For 13 crystals that contain germanium, the band gap, volume per atom and density were determined by calculation. The method was HSE06+D3 and the code was VASP 6.6.1.

| crystal | band gap (eV) | volume per atom (Å³) | density (g/cm³) |
|---|---|---|---|
| InGeTe3 (R-3) | 1.2 | 32.098 | 5.90 |
| GeSbTe3 (R-3) | 0.6 | 32.704 | 5.86 |
| GeSe2 (P2_1/c) | 2.5 | 29.150 | 4.38 |
| GeI3 (R-3) | 2.9 | 46.638 | 4.04 |
| GeSeS (P2_1/c) | 2.7 | 27.471 | 3.70 |
| GeSeS (Pc) | 2.8 | 27.814 | 3.65 |
| Cu2GeCl6 (R-3) | 2.1 | 22.165 | 3.43 |
| GeBr3 (R-3) | 3.9 | 38.702 | 3.35 |
| AlGePS (P3m1) | 1.7 | 22.217 | 3.04 |
| GeS2 (P2_1/c) | 3.7 | 25.550 | 2.96 |
| GeH3F (P2_1/c) | 7.1 | 13.695 | 2.30 |
| GeCl3 (R-3) | 4.9 | 33.041 | 2.25 |
| GeH9C3Cl (P2_1/m) | 6.8 | 11.436 | 1.59 |

InGeTe3 shows the highest density of the set (5.90 g/cm³). At the other end lies GeH9C3Cl, with 1.59 g/cm³. The density and the band gap broadly move in opposite directions: where the former is higher, the latter is usually smaller. GeI3 and AlGePS run counter to this tendency. The density of GeI3 (4.04 g/cm³) exceeds that of AlGePS (3.04 g/cm³), whereas the band gap of GeI3 (2.9 eV) is larger than that of AlGePS (1.7 eV). For GeCl3 2.25 g/cm³, GeBr3 3.35 g/cm³, GeI3 4.04 g/cm³, where one element moves down its group while the rest of the composition is unchanged, each step raises the density.